This table holds calculated values of the ionisation energy, minimum direct gap and electron affinity for 11 sheets that contain sulfur. All calculations used optB86b-vdW and were run in VASP 6.6.1. The crystal structures were relaxed beforehand with PBE+D3(BJ), a different method from the one used for these values.

```
crystal	form	ionisation energy (eV)	minimum direct gap (eV)	electron affinity (eV)
Bi2S2O	2 layers	5.18	0.67	4.548
MoS2	5 layers	5.39	1.72	4.535
MgAu2SiS4	2 layers	5.47	1.83	3.721
W2SeS3	2 layers	5.64	1.55	4.289
ZrHfSe2S2	2 layers	5.83	0.43	5.455
PtSnSe2S2	single layer	6.08	1.49	4.893
SnSeS	3 layers	6.21	0.80	5.465
Hf2TiS6	single layer	6.26	0.55	5.717
Pd3P2S8	3 layers	6.33	1.63	4.856
ZrHfS4	2 layers	6.47	1.02	5.452
SnS2	2 layers	6.85	1.67	5.394
```

The electron affinity ranges from 3.721 eV for MgAu2SiS4 to 5.717 eV for Hf2TiS6. As a rule, the minimum direct gap tends to be smaller where the electron affinity is larger. Compare SnS2 and Bi2S2O: SnS2 has a larger electron affinity, 5.394 eV against 4.548 eV, and still its minimum direct gap of 1.67 eV is larger than the 0.67 eV of Bi2S2O. Averaged over the 3 crystals that contain hafnium, the electron affinity is 5.541 eV. For the rest it is 4.713 eV. Although the electron affinity of Bi2S2O (4.548 eV) is close to that of MoS2 (4.535 eV), their minimum direct gap differs clearly, 0.67 eV for Bi2S2O and 1.72 eV for MoS2.